**Comparing density of states near the Fermi level and Fermi velocity among crystals of three elements**

The table summarizes r2SCAN+rVV10 results from VASP for the density of states near the Fermi level and Fermi velocity of 14 crystals of three elements. The structures used here come from a prior relaxation with LDA.

| crystal | DOS within 0.2 eV of the Fermi level (states/eV per atom) | mean Fermi velocity (×10⁵ m/s) |
|---|---|---|
| Ti2InAg (P4mm) | 0.918 | 2.753 |
| Ti2MnCr (Heusler) | 1.605 | 3.322 |
| ZrTa2Fe (P4/mmm) | 0.834 | 3.713 |
| ScTa2Fe (P4/mmm) | 0.734 | 3.726 |
| ZrMoN2 (P-3m1) | 0.279 | 3.819 |
| HfTa2Fe (P4/mmm) | 0.755 | 4.266 |
| MnCrGa2 (Heusler) | 0.420 | 4.294 |
| MnCrAl2 (Heusler) | 0.385 | 4.504 |
| Cu2AsBr (R3m) | 0.308 | 5.569 |
| MnCrGe2 (Heusler) | 0.278 | 5.579 |
| TiWC2 (R-3m) | 0.280 | 6.482 |
| HfTiN2 (P4/mmm) | 0.368 | 8.056 |
| CuPtSn2 (P-3m1) | 0.310 | 10.557 |
| Mg2AgAu (Heusler) | 0.246 | 13.512 |

There is a general trend for the density of states near the Fermi level to be lower where the Fermi velocity is higher. Not every crystal follows this pattern. Compare HfTiN2 and ZrMoN2, whose Fermi velocity values are 8.056 ×10⁵ m/s and 3.819 ×10⁵ m/s, respectively. Although the Fermi velocity of HfTiN2 is higher, its density of states near the Fermi level (0.368 states/eV per atom) is higher than that of ZrMoN2 (0.279 states/eV per atom). We see a further exception when comparing CuPtSn2 with MnCrGe2. The Fermi velocity is higher for CuPtSn2 than for MnCrGe2 (10.557 ×10⁵ m/s and 5.579 ×10⁵ m/s), whereas the density of states near the Fermi level of CuPtSn2, 0.310 states/eV per atom, is higher than the 0.278 states/eV per atom of MnCrGe2. The highest Fermi velocity in the table belongs to Mg2AgAu (13.512 ×10⁵ m/s), and the lowest to Ti2InAg (2.753 ×10⁵ m/s).